## Calculated band gaps of crystals of space group R3

Here we have calculated the band gaps for 18 crystals of space group R3, using RPBE as the method and SIESTA as the program, and collected the results in a table. The structures used here were not relaxed with the same method but had been relaxed beforehand with PBEsol. We should keep in mind that the mean atomic mass is fixed by the formula and is therefore not a calculated result.

```
crystal	band gap (eV)	mean atomic mass (u)
Li2TaNbO6	3.47	38
NaLiTaNbO6	3.15	40
ScGaBi2O6	3.09	63
ScAlBi2O6	3.01	59
MgZn3Si2Sn2O12	2.81	35
HfTiCd2O6	2.66	55
Zn2SiSnO6	2.57	37
ScGaIn2O6	2.53	44
Li2NbBiO6	1.65	41
GaIn3O6	1.54	51
ScFeBi2O6	1.10	61
AlFeBi2O6	1.01	60
TiAlBi2O6	0.00	59
FeIr3Sn4	0.00	138
CoIr3Sn4	0.00	139
ScTiBi2O6	0.00	61
CoNi3Sn4	0.00	89
AlGa2InSe6	0.00	76
```

Two crystals can be alike in one property and quite different in another. ScAlBi2O6 and AlFeBi2O6 have nearly the same mean atomic mass, 59 u and 60 u, but their band gap differs clearly, at 3.01 eV and 1.01 eV. The mean atomic mass and the band gap generally move in opposite directions here: where the mean atomic mass is higher, the band gap is usually smaller. Not every pair follows the trend, however. ScGaBi2O6 has a higher mean atomic mass than GaIn3O6, with 63 u compared with 51 u, but its band gap of 3.09 eV is larger than the 1.54 eV of GaIn3O6. The tendency also fails for ScAlBi2O6 compared with Li2NbBiO6. Here ScAlBi2O6 is the crystal with the higher mean atomic mass (59 u versus 41 u), and still its band gap is larger, since it comes to 3.01 eV, whereas Li2NbBiO6 has 1.65 eV. It is worth remembering that such calculations say nothing about whether each of these crystals can be produced, and a few of them exist only on paper.